### Comparing shear modulus, Debye temperature and formation energy in crystals that contain copper

What the table holds is the shear modulus, Debye temperature and formation energy of 7 crystals that contain copper, and every value comes from a PBEsol calculation run in VASP.

\begin{tabular}{lrrrr}
\hline
crystal & structure & shear modulus (GPa) & elastic Debye temperature (K) & formation energy (eV/atom) \\
\hline
Nb2Cu & P4/mmm & 35.3 & 274.55 & 0.6620 \\
Zn2InCuS4 & I-42m & 30.5 & 318.52 & -0.6590 \\
BaCu2Se2 & I4/mmm & 24.7 & 232.22 & -0.8970 \\
SrCu2Se2 & I4/mmm & 23.6 & 239.69 & -0.8390 \\
GaCuHg2Te4 & I-4 & 19.0 & 174.42 & -0.1905 \\
Cu3AgBr4 & Pm-3m & 13.5 & 179.38 & -0.1990 \\
InCuO & P4\_322 & 3.1 & 92.97 & -0.4535 \\
\hline
\end{tabular}

As for Debye temperature and formation energy, I can't see a clear link between them in these numbers.